# Computed maximum atomic spin moment and gap between filled and empty levels for point defects in crystals that contain silicon

The values in the table are the maximum atomic spin moment and gap between filled and empty levels of 8 point defects in crystals that contain silicon, each calculated with LDA in Quantum ESPRESSO. The structures used here had first been relaxed with PBE.

| crystal | crystal structure | defect | max. spin moment of an atom (μB) | gap between filled and empty levels (eV) |
|---|---|---|---|---|
| ZrSiC2 | R3m | Si vacancy, cell of 27 atoms | 0.00 | 0.0 |
| SiC | P6_3mc | Si vacancy (site 1 of 2), cell of 31 atoms | 0.03 | 0.0 |
| Si3N4 | I-43d | N vacancy, cell of 27 atoms | 0.04 | 0.0 |
| SiO2 | P6_322 | B-doped, cell of 36 atoms | 0.16 | 0.0 |
| LiSi2N3 | Cmc2_1 | Sb-doped, cell of 36 atoms | 0.23 | 0.2 |
| TiSi5C6 | P3m1 | 16.7% B | 0.35 | 0.0 |
| Si2GeN4 | Pm | 6.25% C | 0.37 | 0.1 |
| SiGeN2O | Cm | Si vacancy, cell of 29 atoms | 0.59 | 0.2 |

The maximum atomic spin moment ranged from 0.00 μB for the Si vacancy in ZrSiC2 to 0.59 μB for the Si vacancy in SiGeN2O. The maximum atomic spin moment and the gap between filled and empty levels tended to go up together in this table. Not every pair followed this tendency. Si2GeN4 with 6.25% C had the larger maximum atomic spin moment (0.37 μB against 0.23 μB for Sb-doped LiSi2N3), yet its gap between filled and empty levels was smaller: 0.1 eV against 0.2 eV.